For 9 point defects in crystals that contain selenium, gap between filled and empty levels and defect formation energy were computed with PBEsol, using VASP, and are collected below.

\begin{tabular}{lrrrr}
\hline
crystal & crystal structure & defect & gap between filled and empty levels (eV) & defect formation energy (eV) \\
\hline
Bi2Sb2Te5Se & – & Te-on-Bi antisite (next to 1 Se and 5 Te), sheet, cell of 20 atoms & 0.000 & 1.13 \\
ZrSnSe2S2 & Cm & S-on-Sn antisite, cell of 24 atoms & 0.000 & 2.13 \\
SnPb3TeSe2S & Pmmm & Pb-on-S antisite, cell of 32 atoms & 0.000 & 2.63 \\
AlTlSeS & R3m & Al-on-Se antisite, cell of 28 atoms & 0.000 & 3.05 \\
GeSnSeS & R3m & Se vacancy, cell of 27 atoms & 0.000 & 2.15 \\
Sb4Te3Se3 & C2/m & Se-on-Te antisite (6-fold site), cell of 30 atoms & 0.076 & -0.33 \\
ZnCd5Te3Se3 & Cm & Se-on-Te antisite (next to 3 Cd and 1 Zn), cell of 36 atoms & 0.360 & -0.43 \\
Zn5Te2Se2S & R3m & Se-on-Te antisite (site 1 of 2), cell of 30 atoms & 0.414 & -0.68 \\
BiSb3Te3Se3 & – & Se-on-Te antisite (site 3 of 3), sheet, cell of 20 atoms & 0.449 & -0.18 \\
\hline
\end{tabular}

Looking down the defect formation energy column, the values run from -0.68 eV for the Se-on-Te antisite in Zn5Te2Se2S to 3.05 eV for the Al-on-Se antisite in AlTlSeS. As a rule, though with exceptions, the gap between filled and empty levels is smaller in crystals whose defect formation energy is higher. Compared with the Se-on-Te antisite in ZnCd5Te3Se3, the Se-on-Te antisite in BiSb3Te3Se3 has a higher defect formation energy, -0.18 eV against -0.43 eV, and nevertheless a larger gap between filled and empty levels, 0.449 eV against 0.360 eV. Averaged over the 6 crystals that contain tellurium, the defect formation energy is 0.36 eV. The remaining crystals average 2.44 eV. Defect energies are for neutral defects, with atoms exchanged with the pure elements.